The following table contains formation energy and maximum atomic spin moment for 10 crystals of four elements. The values were calculated with the unnamed code at the PBEsol level.

```
crystal      structure  formation energy (eV/atom)  max. spin moment of an atom (μB)
Sr2TiMoO6         I4/m                      −2.884                               0.0
Sr2RuSnO6       P4/mmm                      −2.036                               0.3
NbAl2Co8W         P3m1                      −0.196                               0.5
Li2Cu2TeO6        C2/m                      −1.207                               0.5
VRuBi2O6        P4/mmm                      −1.254                               0.8
Ba2SrRuSe6         R-3                      −1.056                               1.1
CrW2MoN4            Cm                      −0.474                               1.1
CoNi4Pd8Pt3        R3m                       0.025                               2.0
La2MgMnO6          R-3                      −2.950                               2.5
ScMn2SbO6        Fm-3m                      −1.500                               4.6
```

Of all entries, the maximum atomic spin moment is largest for ScMn2SbO6 (4.6 μB) and smallest for Sr2TiMoO6 (0.0 μB). Within this set of crystals, the maximum atomic spin moment shows no evident dependence on the formation energy. When the 3 crystals that contain strontium are taken separately, their mean maximum atomic spin moment is 0.5 μB, against 1.7 μB for all others.